For 8 films with (110) faces, the ionisation energy, electron affinity and minimum direct gap were calculated with HSE06 in VASP and collected in the table below. The crystal structures had been relaxed with PBE before these calculations.

```
crystal,crystal structure,film,ionisation energy (eV),electron affinity (eV),minimum direct gap (eV)
AlAs(110),zinc blende,10.1 Å,5.798,4.34,1.942
GaN(110),zinc blende,4.8 Å,6.319,4.01,2.739
ScAuSn(110),half-Heusler,9.2 Å,4.044,3.87,0.178
MgSnPb4S6(110),P2/m,10.8 Å,4.984,3.81,1.177
ZnSe(110),zinc blende,10.1 Å,6.343,3.58,2.760
PbSe(110),rock salt,8.8 Å,5.149,3.38,1.802
ZnTe(110),zinc blende,6.6 Å,5.780,3.34,2.639
Ba2S3(110),I4_1md,6.5 Å,4.580,1.88,2.707
```

Where the minimum direct gap was larger, the ionisation energy was mostly higher too. An example that did not follow was Ba2S3(110) against AlAs(110). The minimum direct gap was 2.707 eV for Ba2S3(110) and 1.942 eV for AlAs(110), yet the ionisation energy of Ba2S3(110) (4.580 eV) was lower than that of AlAs(110) (5.798 eV). GaN(110) and Ba2S3(110) had nearly the same minimum direct gap (2.739 eV and 2.707 eV) but clearly different ionisation energies (6.319 eV and 4.580 eV).